Crystals with the zinc-blende structure, maximum zone-centre phonon frequency without LO shift, effective hole mass, mean nearest-neighbour distance and effective electron mass

For 17 crystals with the zinc-blende structure we now have maximum zone-centre phonon frequency without LO shift, effective hole mass, mean nearest-neighbour distance and effective electron mass, calculated at the PBEsol level in GPAW. They are all in the table.

```
crystal,"max. phonon at Γ, no LO shift (cm⁻¹)",hole mass (mₑ),mean nearest-neighbour distance (Å),electron mass (mₑ)
MgTe,239.2,0.4,2.787,0.17
BeSe,509.7,0.4,2.227,0.34
BAs,694.9,0.2,2.068,0.29
BN,1050.8,0.5,1.561,0.38
CdS,234.9,0.3,2.519,0.11
CdSe,168.4,0.1,2.630,0.05
BP,811.5,0.3,1.958,0.31
CdTe,142.5,0.1,2.801,0.06
BeS,577.4,0.5,2.101,0.36
BeTe,473.1,0.3,2.429,0.34
AlP,434.6,0.3,2.371,0.32
CuBr,145.7,0.4,2.430,0.11
CuI,145.3,0.4,2.587,0.14
ZnTe,183.6,0.2,2.624,0.09
GaP,364.8,0.2,2.375,0.32
ZnS,281.7,0.4,2.320,0.17
ZnSe,211.3,0.2,2.440,0.09
```

On the whole, crystals with a higher maximum zone-centre phonon frequency without LO shift have a smaller mean nearest-neighbour distance, though not every pair follows this. Not every pair follows it. For MgTe the maximum zone-centre phonon frequency without LO shift is 239.2 cm⁻¹ and for CuBr it is 145.7 cm⁻¹, but the mean nearest-neighbour distance of MgTe (2.787 Å) is larger than that of CuBr (2.430 Å). CdTe comes out with the largest mean nearest-neighbour distance, 2.801 Å. The smallest mean nearest-neighbour distance belongs to BN, at 1.561 Å.